### Crystals of three elements: density and volume per atom

This table contains calculated density and volume per atom for 16 crystals of three elements. Method: PET-MAD-S 1.6+D3(BJ). Program: UPET 0.3.1. The mean atomic mass is not a calculated result. It follows from the chemical formula.

```
crystal                density (g/cm³)  volume per atom (Å³)  mean atomic mass (u)
BC2N (P222_1)                    3.488                   5.8                 12.21
NaHO (P2_1/m)                    2.312                   9.6                 13.33
Sc2AlN3 (P-3m1)                  4.341                  10.1                 26.49
SnCO4 (Cc)                       4.568                  11.8                 32.45
ZnSnN2 (R3m)                     6.565                  13.4                 53.03
SrHfO3 (Pnma)                    7.710                  13.5                 62.82
TiSi2O6 (C2)                     2.651                  13.9                 22.23
PbZrO3 (I4/mcm)                  8.219                  14.0                 69.28
ZrPtSi (half-Heusler)            9.281                  18.8                104.80
ZrSeS (P-3m1)                    4.659                  24.0                 67.42
BiIO (P4/nmm)                    8.092                  24.1                117.29
Nb4SiTe4 (Pbam)                  6.511                  25.8                101.12
Sb4Se3S3 (P2/m)                  5.248                  25.9                 82.01
In5As4P (I-4)                    5.476                  27.4                 90.48
AlIn4Sb5 (Imm2)                  5.470                  33.2                109.51
Hg3PbTe4 (P-43m)                 7.233                  37.9                164.92
```

Across the table, the volume per atom ranges from 5.8 Å³ for BC2N to 37.9 Å³ for Hg3PbTe4. Crystals with a larger volume per atom tend to have a higher mean atomic mass.

An exception is Sb4Se3S3: its volume per atom is larger than that of ZrPtSi (25.9 Å³ against 18.8 Å³), but its mean atomic mass is lower (82.01 u against 104.80 u). Volume per atom: 27.4 Å³ (In5As4P) against 24.1 Å³ (BiIO). Mean atomic mass: 90.48 u (In5As4P) against 117.29 u (BiIO). Here too the volume per atom of In5As4P is larger and its mean atomic mass is lower, contrary to the tendency. Mean volume per atom: 9.8 Å³ for the 3 crystals that contain nitrogen, 21.5 Å³ for the rest.